Each of the 14 crystals of space group P6/mmm below appears with its density of states at the Fermi level, density, mean nearest-neighbour distance and formation energy, computed with PBEsol in VASP 6.6.1.

<table>
<tr><th>crystal</th><th>DOS at the Fermi level (states/eV per atom)</th><th>density (g/cm³)</th><th>mean nearest-neighbour distance (Å)</th><th>formation energy (eV/atom)</th></tr>
<tr><td>LaGa2</td><td>0.529</td><td>6.67</td><td>2.7443</td><td>-0.724</td></tr>
<tr><td>YGa2</td><td>0.411</td><td>6.26</td><td>2.6492</td><td>-0.718</td></tr>
<tr><td>YGe2</td><td>0.460</td><td>6.20</td><td>2.7251</td><td>-0.571</td></tr>
<tr><td>SrGa2</td><td>0.421</td><td>5.03</td><td>2.7916</td><td>-0.520</td></tr>
<tr><td>BaAu5</td><td>0.498</td><td>14.46</td><td>2.8861</td><td>-0.438</td></tr>
<tr><td>YCu5</td><td>0.551</td><td>7.86</td><td>2.5353</td><td>-0.188</td></tr>
<tr><td>KAu5</td><td>0.241</td><td>13.64</td><td>2.8548</td><td>-0.182</td></tr>
<tr><td>SrAg5</td><td>0.426</td><td>8.32</td><td>2.8761</td><td>-0.175</td></tr>
<tr><td>LaAg5</td><td>0.518</td><td>9.19</td><td>2.8514</td><td>-0.159</td></tr>
<tr><td>CaAg5</td><td>0.398</td><td>7.98</td><td>2.8374</td><td>-0.157</td></tr>
<tr><td>LaCu5</td><td>0.648</td><td>8.32</td><td>2.5750</td><td>-0.133</td></tr>
<tr><td>YAg5</td><td>0.496</td><td>8.87</td><td>2.8078</td><td>-0.120</td></tr>
<tr><td>TaSi2</td><td>0.401</td><td>9.08</td><td>2.5562</td><td>-0.080</td></tr>
<tr><td>YMg2</td><td>0.704</td><td>3.00</td><td>3.0840</td><td>-0.076</td></tr>
</table>

At 0.704 states/eV per atom, the density of states at the Fermi level of YMg2 is the highest in the table, while KAu5 has the lowest, 0.241 states/eV per atom. The density of states at the Fermi level and the density show no clear relation in this table. The 3 crystals that contain lanthanum have a mean density of states at the Fermi level of 0.565 states/eV per atom, while the others average 0.455 states/eV per atom. BaAu5 and YAg5 have nearly the same density of states at the Fermi level (0.498 states/eV per atom and 0.496 states/eV per atom) but clearly different values of density (14.46 g/cm³ and 8.87 g/cm³).